**Crystals that contain indium: reflectance at 589 nm and refractive index at 193 nm**

I ran r2SCAN (shifted to the G0W0@r2SCAN gap) calculations in VASP for 7 crystals that contain indium. The table gives their reflectance at 589 nm and refractive index at 193 nm.

| crystal | structure | reflectance at 589 nm (%) | refractive index at 193 nm |
|---|---|---|---|
| Sc2In2P3F3 | C2 | 28 | 1.5 |
| AlGa4In3As8 | Pm | 32 | 1.7 |
| Sc2In2N3F3 | C2 | 15 | 2.0 |
| AlGa4In3P8 | Pm | 27 | 2.1 |
| Mg2InAgS4 | I-42m | 14 | 2.4 |
| AlGa4In3N8 | Pm | 20 | 2.5 |
| Mg4GaInAg2S8 | Amm2 | 14 | 2.6 |

Mg4GaInAg2S8 comes out with the highest refractive index at 193 nm, 2.6. At the other end is Sc2In2P3F3, with 1.5. Crystals with a higher refractive index at 193 nm mostly have a lower reflectance at 589 nm. It is a tendency, not a strict rule. Compare AlGa4In3As8 with Sc2In2P3F3. AlGa4In3As8 has the higher refractive index at 193 nm of the two, 1.7 against 1.5. Its reflectance at 589 nm is still higher, 32 % against 28 %.